Below are 13 crystals of space group P-3m1 that contain arsenic with their net spin moments per atom. We computed them with PBEsol, using VASP 6.6.1. The mean atomic mass is not a calculated result. It follows from the formula. Whether every crystal here can be made is not clear from these calculations. Some are hypothetical.

```
crystal     net moment per atom (μB)  mean atomic mass (u)
SrEuAu2As2                       1.2                   131
KEuAu2As2                        1.1                   122
KEuPt2As2                        1.1                   122
EuCd2As2                         1.4                   105
SrEuAg2As2                       1.2                   101
KEuAg2As2                        1.0                    93
EuZn2As2                         1.4                    87
KEuNi2As2                        1.0                    76
NbMnAs2                          0.5                    74
CrNiAs2                          0.4                    65
CrFeAs2                          0.6                    64
VCrAs2                           0.8                    63
CaMn2As2                         0.9                    60
```

The 8 crystals that contain europium have a mean net spin moment per atom of 1.2 μB. For the others, the mean is 0.6 μB. A higher mean atomic mass tends to go with a larger net spin moment per atom. Not all crystals follow this. KEuAu2As2 has a higher mean atomic mass than EuZn2As2, 122 u against 87 u. Its net spin moment per atom, 1.1 μB, is still smaller than the 1.4 μB of EuZn2As2.